Calculated elastic constant C12, elastic constant C33, effective hole mass and elastic constant C13 of crystals of space group P6_3/mmc

The values of elastic constant C12, elastic constant C33, effective hole mass and elastic constant C13 in this table are calculated, not measured. They come from LDA runs in VASP 6.6.1 for 6 crystals of space group P6_3/mmc.

<table>
<tr><th>crystal</th><th>C12 (GPa)</th><th>C33 (GPa)</th><th>hole mass (mₑ)</th><th>C13 (GPa)</th></tr>
<tr><td>MoSe2</td><td>45.0</td><td>54</td><td>0.92</td><td>13.75</td></tr>
<tr><td>WS2</td><td>56.5</td><td>54</td><td>0.64</td><td>11.01</td></tr>
<tr><td>MoS2</td><td>59.4</td><td>55</td><td>0.72</td><td>11.92</td></tr>
<tr><td>NaTaO2</td><td>121.0</td><td>276</td><td>0.60</td><td>68.33</td></tr>
<tr><td>LiTaO2</td><td>127.0</td><td>271</td><td>0.62</td><td>54.51</td></tr>
<tr><td>C</td><td>209.6</td><td>30</td><td>0.46</td><td>−2.68</td></tr>
</table>

The effective hole mass is largest for MoSe2, with 0.92 mₑ. It is smallest for C, with 0.46 mₑ. Crystals with a higher elastic constant C12 mostly have a smaller effective hole mass. The tendency has exceptions. MoS2 and WS2 do not fit the tendency. The elastic constant C12 is 59.4 GPa for MoS2 and 56.5 GPa for WS2. The effective hole mass is 0.72 mₑ for MoS2 and 0.64 mₑ for WS2, so the effective hole mass of MoS2 is larger.